### Results for crystals of space group Pa-3 that contain sulfur: mean nearest-neighbour distance and band gap

This page gives calculated mean nearest-neighbour distance and band gap for 8 crystals of space group Pa-3 that contain sulfur. The calculations were done in GPAW 26.7.0 at the PBE level.

```
crystal  mean nearest-neighbour distance (Å)  band gap (eV)
FeS2                                    2.22          0.410
SnS2O6                                  1.62          2.041
RhS2                                    2.27          0.000
ZnS2                                    2.24          1.390
MnS2                                    2.28          0.000
PdS2                                    2.22          0.000
HgS2                                    2.31          0.000
OsS2                                    2.31          0.000
```

On the whole, the band gap and the mean nearest-neighbour distance move in opposite directions: a larger band gap tends to come with a smaller mean nearest-neighbour distance. ZnS2 and PdS2 go the other way. Although the band gap of ZnS2 (1.390 eV) is larger than that of PdS2 (0.000 eV), the mean nearest-neighbour distance of ZnS2 (2.24 Å) is larger than that of PdS2 (2.22 Å).

The band gaps from PBE typically fall short of the measured ones.